The table lists the maximum atomic spin moments of 15 crystals that contain tungsten, calculated with PBEsol in SIESTA 5.4.2. Structural relaxation had been carried out beforehand with PBE, and those structures were used without change. The values of mean atomic mass were taken from the formulas and were not part of the computed results.

| crystal | structure | mean atomic mass (u) | max. spin moment of an atom (μB) |
|---|---|---|---|
| Ta4Co2WMo | P4/mmm | 140 | 0.95 |
| Fe3W3Ge2 | Pmmm | 108 | 2.34 |
| Fe3W2MoGe2 | Pmmm | 97 | 2.38 |
| Fe3WMo2Ge2 | Pmm2 | 86 | 2.38 |
| Co6WMo | P4/mmm | 79 | 0.28 |
| TiCo4W | F-43m | 78 | 0.37 |
| TiAl2Co2W | P-4m2 | 67 | 0.12 |
| Hf2VWO8 | C2/m | 60 | 2.11 |
| Mn3Co4WP4 | Pm | 59 | 2.98 |
| HfTiWMoO8 | Pmmm | 53 | 1.23 |
| Nb2WMoO8 | C2/m | 49 | 0.41 |
| HfTi2WO8 | P-4m2 | 49 | 0.46 |
| Nb2VWO8 | C2/m | 46 | 1.76 |
| NbV2WO8 | P2/m | 42 | 1.60 |
| V3WO8 | Cmmm | 39 | 1.54 |

The data gave no indication that the mean atomic mass and the maximum atomic spin moment were related. For the 3 crystals that contain germanium, the maximum atomic spin moment averaged 2.37 μB. The other crystals averaged 1.15 μB. With 2.98 μB, Mn3Co4WP4 showed the largest maximum atomic spin moment of all entries. At the other end, the maximum atomic spin moment of TiAl2Co2W was 0.12 μB.